**Mean nearest-neighbour distance and surface energy of films with (100) faces**

Each row of the table is one of 7 films with (100) faces. The columns hold mean nearest-neighbour distance and surface energy. These were obtained from calculations with PET-OMat-S in UPET.

| crystal | crystal structure | film | mean nearest-neighbour distance (Å) | surface energy (J/m²) |
|---|---|---|---|---|
| GaSb(100) | I-4m2 | 13.9 Å | 2.87 | 0.2 |
| GaSn(100) | I-4m2 | 11.1 Å | 2.82 | 0.3 |
| Pb6SeS5(100) | C2/m | 18.9 Å | 2.88 | 0.4 |
| BaFe2AsP(100) | I4mm | 5.8 Å | 2.44 | 1.1 |
| NiPtSi2(100) | Pmn2_1 | 6.9 Å | 2.32 | 1.5 |
| HfTiN(100) | Pmn2_1 | 9.4 Å | 2.07 | 2.3 |
| TaW(100) | Cmmm | 11.1 Å | 2.73 | 3.3 |

The largest mean nearest-neighbour distance in the table is that of Pb6SeS5(100), 2.88 Å. The smallest is that of HfTiN(100), 2.07 Å. The surface energy and the mean nearest-neighbour distance mostly move in opposite directions. Where the surface energy is higher, the mean nearest-neighbour distance is usually smaller. The tendency does not hold for every pair. For TaW(100), the surface energy is higher than for NiPtSi2(100) (3.3 J/m² and 1.5 J/m²), but the mean nearest-neighbour distance is larger (2.73 Å and 2.32 Å).